**Point defects in crystals that contain manganese: calculated distance to the site's neighbours, density of states near the Fermi level and maximum atomic spin moment**

In the table, calculated values of the distance to the site's neighbours, density of states near the Fermi level and maximum atomic spin moment are given for 12 point defects in crystals that contain manganese. The calculations were performed with VASP at the r2SCAN level.

| crystal | crystal structure | defect | mean distance to neighbours (Å) | DOS within 0.4 eV of the Fermi level (states/eV per atom) | max. spin moment of an atom (μB) |
|---|---|---|---|---|---|
| MnGa | P4/mmm | 25% Mo, +1.5% biaxial strain in the (001) plane | 2.72 | 0.44 | 3.46 |
| Mn2Ni5Pt | P4/mmm | 20% Cu | 2.54 | 0.60 | 3.77 |
| Mn3Sn | P6_3/mmc | Al-doped, cell of 24 atoms | 2.80 | 0.74 | 3.75 |
| MnAl2Ni3 | P4/mmm | Fe-doped, cell of 24 atoms | 2.48 | 0.46 | 3.81 |
| MgMnMo2N4 | P-3m1 | 6.25% C | 2.15 | 0.17 | 4.24 |
| MnB2 | P6/mmm | Co-doped, cell of 24 atoms | 2.29 | 0.24 | 3.12 |
| MnPt3 | Cu3Au type | 11.1% Co | 2.75 | 0.68 | 4.06 |
| Mn6Ni16P7 | Fm-3m | Cl-doped, cell of 29 atoms | 2.25 | 0.45 | 3.82 |
| MnRu2Sb | Heusler | Cr-doped, cell of 32 atoms | 2.65 | 0.47 | 3.83 |
| MnAlGe | P4/nmm | 25% Si | 2.59 | 0.33 | 2.52 |
| MnPt5P | P4/mmm | Au-doped, cell of 28 atoms | 2.58 | 0.36 | 4.21 |
| MnCo2Si | Heusler | Ga-doped, cell of 32 atoms | 2.47 | 0.34 | 3.17 |

The largest distance to the site's neighbours in the table is found for Al-doped Mn3Sn (2.80 Å), and the smallest for MgMnMo2N4 with 6.25% C (2.15 Å). A larger distance to the site's neighbours is, in most cases, accompanied by a higher density of states near the Fermi level. MnGa with 25% Mo goes against this: its distance to the site's neighbours is larger than that of Mn2Ni5Pt with 20% Cu (2.72 Å against 2.54 Å), yet its density of states near the Fermi level is lower (0.44 states/eV per atom against 0.60 states/eV per atom).